The band gap and volume per atom of selected crystals of space group Pm that contain oxygen, as calculated

For 14 crystals of space group Pm that contain oxygen, we report the band gap and volume per atom as obtained from calculations with PBEsol, run in VASP 6.6.1. Unlike the other columns, the mean atomic mass is not calculated in these runs. It is derived from the formula alone.

```
crystal        band gap (eV)  mean atomic mass (u)  volume per atom (Å³)
HfTiW2O8                0.00                    60                11.282
ZrHfV2O8                0.00                    42                17.346
VMnS2O2                 0.00                    34                12.808
ZnGa2In2CdO8            0.86                    48                12.247
Hf2WMoO10               0.96                    57                12.722
KAgH2O2                 0.99                    30                13.027
ScZn2GaIn2O8            1.54                    43                12.134
TaPSe2O2                1.57                    67                19.414
Mg3CdO4                 1.71                    31                12.902
ZrTi3O8                 2.92                    30                17.523
HfGe3O8                 3.00                    44                13.748
ZrHf2SnO8               3.04                    58                11.521
LiScNbAlO6              3.80                    27                12.172
Li4H8IBr2ClO4           4.11                    21                12.539
```

The volumes per atom do not follow the mean atomic masses in any clear way across this set. The volume per atom is largest for TaPSe2O2, with 19.414 Å³, and smallest for HfTiW2O8, with 11.282 Å³.

These results do not establish that all of the crystals can be made. Some of them exist only on paper.